Using the unnamed code at the r2SCAN level, we calculated the Fermi velocity and density of states near the Fermi level of 10 crystals of space group P-3m1. The values are listed below. Before these calculations, all structures were relaxed using PBE. The mean atomic mass is not a result of the calculations. It follows directly from the chemical formula.

```
crystal  mean atomic mass (u)  mean Fermi velocity (×10⁵ m/s)  DOS within 0.2 eV of the Fermi level (states/eV per atom)
Mn2Pd                    72.1                            4.45                                                       0.49
Fe2Pd                    72.7                            3.09                                                       0.89
Ni2Pd                    74.6                            3.14                                                       1.20
Co2Pd                    74.8                            3.83                                                       0.81
MnPtTe2                 126.3                            6.18                                                       0.51
NiPtTe2                 127.2                            5.13                                                       0.63
CoPtTe2                 127.3                            4.26                                                       0.71
PdPtTe2                 139.2                            5.71                                                       0.49
PtSb2                   146.2                            9.06                                                       0.55
PdPt2                   165.5                            3.50                                                       1.77
```

As the density of states near the Fermi level becomes higher, the Fermi velocity mostly becomes lower, with some exceptions. PtSb2 and Mn2Pd go against this tendency. The density of states near the Fermi level is higher for PtSb2 (0.55 states/eV per atom) than for Mn2Pd (0.49 states/eV per atom), whereas the Fermi velocity of PtSb2, 9.06 ×10⁵ m/s, is higher than that of Mn2Pd, 4.45 ×10⁵ m/s. A further exception is PdPt2 compared with Fe2Pd: PdPt2 has the higher density of states near the Fermi level (1.77 states/eV per atom against 0.89 states/eV per atom), yet its Fermi velocity is higher (3.50 ×10⁵ m/s against 3.09 ×10⁵ m/s). The Fermi velocity ranges from 3.09 ×10⁵ m/s for Fe2Pd to 9.06 ×10⁵ m/s for PtSb2. The 6 crystals that contain palladium have a mean Fermi velocity of 3.95 ×10⁵ m/s, compared with 6.16 ×10⁵ m/s for the others.